We calculated the mean nearest-neighbour distance and formation energy of 8 crystals of space group I4/mcm with PBEsol, using VASP 6.6.1, and collect the values below.

```
crystal  mean nearest-neighbour distance (Å)  formation energy (eV/atom)
Co2Rh                                  2.277                      0.4510
Ta5Ge3                                 2.639                     -0.4084
Cr5SiB2                                2.112                     -0.4342
V5Ge3                                  2.469                     -0.4354
Th2Pd                                  3.028                     -0.5084
Nb5Ge3                                 2.644                     -0.5513
AgAuF4                                 2.045                     -1.0741
SrSbNO2                                2.141                     -1.4466
```

Of all entries, Co2Rh has the highest formation energy, 0.4510 eV/atom, and SrSbNO2 the lowest, -1.4466 eV/atom. The formation energy and the mean nearest-neighbour distance show no clear relation in this table. The series V5Ge3 -0.4354 eV/atom, Nb5Ge3 -0.5513 eV/atom, Ta5Ge3 -0.4084 eV/atom replaces one element by the next heavier one in its group. The formation energy does not change in one direction.